## Calculated formation energy, density of states near the Fermi level and volume per atom of crystals that contain aluminium

We calculated the formation energy, density of states near the Fermi level and volume per atom of 12 crystals that contain aluminium with rVV10, using VASP, and list them in the following table.

| crystal | formation energy (eV/atom) | DOS within 0.2 eV of the Fermi level (states/eV per atom) | volume per atom (Å³) |
|---|---|---|---|
| Al4CoNi3 (P4/mmm) | −0.6387 | 0.47 | 12.1 |
| Al4Ni3Pt (P4/mmm) | −0.7062 | 0.43 | 12.9 |
| Al4Ni3Ag (P4/mmm) | −0.4995 | 0.34 | 13.3 |
| Ti4AlSiC2 (P-6m2) | −0.7235 | 0.41 | 13.6 |
| Ti4AlSnC2 (P-6m2) | −0.6891 | 0.37 | 14.7 |
| Ta2Al3Co (R-3m) | −0.4217 | 0.82 | 14.9 |
| Ta2Al3Ni (R-3m) | −0.4753 | 0.53 | 15.0 |
| AlGaSbN (P3m1) | −0.0949 | 0.29 | 19.8 |
| Al2IN (P-6m2) | −0.3738 | 0.18 | 21.6 |
| AlAs2P (P-3m1) | −0.0439 | 0.24 | 23.1 |
| AlGaIn2Se4 (I-42m) | −0.5911 | 0.04 | 26.8 |
| AlInTe2Se (R3m) | −0.3257 | 0.34 | 28.6 |

Crystals with a larger volume per atom tend to have a higher formation energy as well. The trend does not hold for Ti4AlSiC2 and Al4CoNi3, among others: Ti4AlSiC2 has the larger volume per atom of the two (13.6 Å³ against 12.1 Å³) but a lower formation energy (−0.7235 eV/atom against −0.6387 eV/atom). Of all entries, AlInTe2Se has the largest volume per atom, at 28.6 Å³, and Al4CoNi3 the smallest volume per atom, at 12.1 Å³.